The table below lists the calculated density of states near the Fermi level and Fermi velocity of 9 elemental crystals. All values were obtained with PBE+D3(BJ) in GPAW 26.7.0. Before these calculations, the structures had been relaxed with PBEsol.

| crystal | structure | DOS within 0.2 eV of the Fermi level (states/eV per atom) | mean Fermi velocity (×10⁵ m/s) |
|---|---|---|---|
| In | I4/mmm | 0.452 | 15.25 |
| Al | hcp | 0.404 | 15.16 |
| Cd | hcp | 0.226 | 14.01 |
| Ag | P6_3/mmc | 0.272 | 13.64 |
| Mg | hcp | 0.375 | 9.94 |
| Li | bcc | 0.480 | 8.38 |
| K | bcc | 0.734 | 8.37 |
| Ca | fcc | 1.243 | 3.61 |
| Sr | bcc | 1.166 | 2.86 |

Of all the entries, In reaches the highest Fermi velocity, 15.25 ×10⁵ m/s, whereas Sr shows the lowest, 2.86 ×10⁵ m/s. In general, the Fermi velocity is lower where the density of states near the Fermi level is higher, although the trend is not strict. The trend does not hold for In and Ag. Although the density of states near the Fermi level of In, 0.452 states/eV per atom, is higher than that of Ag, 0.272 states/eV per atom, its Fermi velocity is higher, at 15.25 ×10⁵ m/s against 13.64 ×10⁵ m/s.